For 8 films that contain nitrogen we calculated the mean nearest-neighbour distance, surface energy and work function with PBE, using Quantum ESPRESSO, and the results are collected in the following table.

```
crystal          crystal structure    film  mean nearest-neighbour distance (Å)  surface energy (J/m²)  work function (eV)
Ti4C3N(11-20)                 R-3m   6.1 Å                                2.005                   3.33                3.49
TaNb2CN2(001)                 Immm  14.2 Å                                2.156                   1.65                3.36
B3PN2(010)                      Cm   8.0 Å                                1.483                   1.48                5.70
HfTiCN(110)                 P4/mmm   4.5 Å                                2.140                   1.48                2.72
ZrN(110)                 rock salt  11.4 Å                                2.222                   2.56                2.83
Ti3MoN2(010)                  Imm2   4.2 Å                                2.017                   1.80                3.28
TiNbN2(11-20)                P-6m2   4.4 Å                                1.990                   2.57                3.81
Zr2HfTi2N5(110)             I4/mmm   4.5 Å                                2.139                   1.35                2.58
```

As a rule of thumb for this table, the mean nearest-neighbour distance is smaller in crystals whose work function is larger. TaNb2CN2(001) and Zr2HfTi2N5(110) go against this. Although TaNb2CN2(001) has the larger work function of the two, 3.36 eV against 2.58 eV, its mean nearest-neighbour distance is larger, 2.156 Å against 2.139 Å. Of the crystals in the table, B3PN2(010) has the largest work function, at 5.70 eV, and Zr2HfTi2N5(110) has the smallest work function, at 2.58 eV.